For 10 crystals that contain sulfur, the formation energy, maximum zone-centre phonon frequency without LO shift and minimum optical phonon frequency were calculated with SevenNet-l3i5 using SevenNet 0.13.0, and the results are collected in the following table.

| crystal | structure | formation energy (eV/atom) | max. phonon at Γ, no LO shift (cm⁻¹) | min. optical phonon at Γ (cm⁻¹) |
|---|---|---|---|---|
| In2TeS | Fmmm | -0.3567 | 293.31 | -42.55 |
| Al3S2 | R32 | -0.0839 | 341.61 | 48.55 |
| Zr2TeS3 | R-3m | -1.3468 | 312.03 | 46.17 |
| Hf4SO7 | P1 | -3.1743 | 686.85 | 78.68 |
| RbLaTi2S6 | P4/mmm | -1.4299 | 419.20 | -93.05 |
| Ta2S5 | Cmmm | -0.6752 | 375.83 | -114.72 |
| Ge5Te2S3 | R-3m | -0.1196 | 258.04 | -134.75 |
| Zr3HfS8 | Pmm2 | -1.3307 | 358.95 | 45.98 |
| MgH2SO5 | C2/c | -1.6684 | 3157.92 | 74.15 |
| MnCdS2 | P-3m1 | -0.5054 | 242.37 | 49.54 |

- At -0.0839 eV/atom, the formation energy of Al3S2 is highest among these crystals, and at -3.1743 eV/atom, that of Hf4SO7 is lowest.
- Sorting the crystals by formation energy reveals a general tendency for the maximum zone-centre phonon frequency without LO shift to be lower where the formation energy is higher.
- The trend does not hold for every pair. For Al3S2 the formation energy is -0.0839 eV/atom, higher than the -0.5054 eV/atom of MnCdS2, but the maximum zone-centre phonon frequency without LO shift of Al3S2 is 341.61 cm⁻¹, which is higher than the 242.37 cm⁻¹ found for MnCdS2.

It is worth reading the phonon table with one convention in mind. Imaginary frequencies are listed as negative numbers, and a structure that has one is not stable in this form.